**Computed minimum direct gaps of crystals that contain tin**

Below are the minimum direct gaps of 15 crystals that contain tin. These were computed, not measured. We used LDA as run in GPAW. A prior relaxation with PBEsol supplied the crystal structures. The mean atomic mass was not a result of the calculations. It followed from the formula.

<table>
<tr><th>crystal</th><th>structure</th><th>minimum direct gap (eV)</th><th>mean atomic mass (u)</th></tr>
<tr><td>SnF2</td><td>P4_12_12</td><td>3.629</td><td>52.24</td></tr>
<tr><td>Mg2SiSnO6</td><td>R3</td><td>3.615</td><td>29.14</td></tr>
<tr><td>Si3SnO8</td><td>Cmmm</td><td>3.339</td><td>27.58</td></tr>
<tr><td>Mg4SiSnO8</td><td>F-43m</td><td>3.130</td><td>26.57</td></tr>
<tr><td>Ga2SnO4</td><td>Ama2</td><td>3.005</td><td>46.02</td></tr>
<tr><td>ZrSnPb2O6</td><td>R3m</td><td>2.907</td><td>72.03</td></tr>
<tr><td>ZrSnO4</td><td>C2</td><td>2.624</td><td>45.66</td></tr>
<tr><td>Ti2SnPb3O9</td><td>Cm</td><td>2.568</td><td>65.34</td></tr>
<tr><td>ZrTi2SnO8</td><td>Pmm2</td><td>2.315</td><td>36.14</td></tr>
<tr><td>ZrSiSn2O8</td><td>Cmm2</td><td>1.762</td><td>40.39</td></tr>
<tr><td>In2GeSnO6</td><td>R3</td><td>1.610</td><td>51.70</td></tr>
<tr><td>ZnCdSn2O6</td><td>R3</td><td>1.268</td><td>51.12</td></tr>
<tr><td>Si2SnPbO8</td><td>Pm</td><td>0.824</td><td>42.51</td></tr>
<tr><td>GeSnO4</td><td>P2_1/c</td><td>0.760</td><td>42.56</td></tr>
<tr><td>Si3Sn</td><td>R3</td><td>0.463</td><td>50.74</td></tr>
</table>

Minimum direct gap and mean atomic mass showed no clear relation in this table. A similar minimum direct gap did not mean a similar mean atomic mass. SnF2 and Mg2SiSnO6 had minimum direct gap values of 3.629 eV and 3.615 eV, but mean atomic mass values of 52.24 u and 29.14 u.